Using VASP 6.6.1 with HSEsol, the electron affinity and band gap were calculated for 14 single layers, and the table below presents them side by side. The structures used here were not relaxed with the same method but had been relaxed beforehand with PBE+D3(BJ).

| crystal | electron affinity (eV) | band gap (eV) |
|---|---|---|
| ZrNCl | 4.5 | 2.9 |
| SnO2 | 5.5 | 4.2 |
| Sb2Te3 | 4.0 | 1.2 |
| AuI | 3.0 | 2.6 |
| Sb2Se3 | 4.3 | 1.3 |
| TiCdCl6 | 5.4 | 3.3 |
| MgCl2 | 1.9 | 7.4 |
| ZrTiN2Cl2 | 5.3 | 2.1 |
| Sb2S3 | 5.0 | 1.1 |
| MoSe2 | 3.7 | 2.1 |
| CdHgCl4 | 4.7 | 4.0 |
| WSe2 | 3.4 | 2.2 |
| AsP | 3.7 | 1.3 |
| SnSe2 | 5.2 | 1.4 |

No clear trend emerges when the electron affinity is set against the band gap for the crystals listed here.